### Computed volume per atom and density for crystals of space group C2/m that contain bismuth

The table below collects the volume per atom and density for 11 crystals of space group C2/m that contain bismuth, computed with SevenNet-0 in SevenNet. One column doesn't come from the calculations at all. The mean atomic mass follows directly from each formula.

| crystal | volume per atom (Å³) | density (g/cm³) | mean atomic mass (u) |
|---|---|---|---|
| Ba2SrCaAg4Bi4 | 31.617 | 7.308 | 139.15 |
| InAg3Bi2O6 | 17.677 | 7.455 | 79.37 |
| Sc6InBiN8 | 12.172 | 6.016 | 44.10 |
| Bi4PIO4 | 19.776 | 8.882 | 105.78 |
| Bi4AsBrO4 | 19.612 | 8.931 | 105.47 |
| Li2NbBiO6 | 13.315 | 5.135 | 41.18 |
| BaBiO3 | 17.226 | 7.602 | 78.86 |
| K4AgAuBi2 | 36.033 | 5.065 | 109.90 |
| In2Co3Bi2 | 19.232 | 10.168 | 117.77 |
| Ba2Na4SrCaBi4 | 34.319 | 5.364 | 110.85 |
| Ba2BiSbO6 | 16.250 | 7.168 | 70.14 |

Most of the time, the crystal with the higher mean atomic mass is also the one with the larger volume per atom. Not every pair fits. With 139.15 u, Ba2SrCaAg4Bi4 has a higher mean atomic mass than K4AgAuBi2 (109.90 u), and still its volume per atom of 31.617 Å³ is smaller than that of K4AgAuBi2, 36.033 Å³.

On average, the 3 crystals that contain silver come to a volume per atom of 28.442 Å³, while the remaining crystals average 18.988 Å³. Nothing in the table has a volume per atom above that of K4AgAuBi2, 36.033 Å³, or below that of Sc6InBiN8, 12.172 Å³.